Computed volume per atom and effective electron mass of crystals that contain magnesium

The volume per atom and effective electron mass given here for 16 crystals that contain magnesium came from AM05 calculations run in VASP.

```
crystal	structure	volume per atom (Å³)	electron mass (mₑ)
Mg3CdO4	Pm-3m	10.655	0.3
Mg2HfTiO6	Fm-3m	12.070	0.3
Mg2ZrTiO6	P4/mmm	12.295	0.3
Mg2C3	Pnnm	12.536	0.5
SrMgO2	P4/mmm	13.955	0.3
MgS	rock salt	17.432	0.3
Mg2Ag2CS	P4mm	17.600	0.1
Na2Mg2CS	P4mm	18.126	0.2
MgZnSe2	Fd-3m	19.377	0.2
MgPbS2	R-3m	21.640	0.3
SrMgS2	P4/mmm	22.901	0.2
Mg6TeSeS4	P3m1	24.940	0.2
SrMgSe2	P4/mmm	25.961	0.1
MgCd2Se2S	Imm2	26.519	0.1
Mg4TeSe2S	Pm	27.043	0.2
MgZnHgTe3	Imm2	32.276	0.1
```

Where the volume per atom was larger, the effective electron mass was mostly smaller. Not every pair followed it. Mg6TeSeS4 had a larger volume per atom than Mg2Ag2CS (24.940 Å³ against 17.600 Å³), but an effective electron mass of 0.2 mₑ, which was larger than the 0.1 mₑ of Mg2Ag2CS.

Along SrMgO2 13.955 Å³, SrMgS2 22.901 Å³, SrMgSe2 25.961 Å³, one element moved down its group while the others stayed the same, and each step raised the volume per atom. With almost equal volumes per atom, 17.432 Å³ for MgS and 17.600 Å³ for Mg2Ag2CS, the two crystals still differed clearly in effective electron mass: 0.3 mₑ against 0.1 mₑ. These calculations did not show whether all of these crystals can be made, and some of them exist only on paper.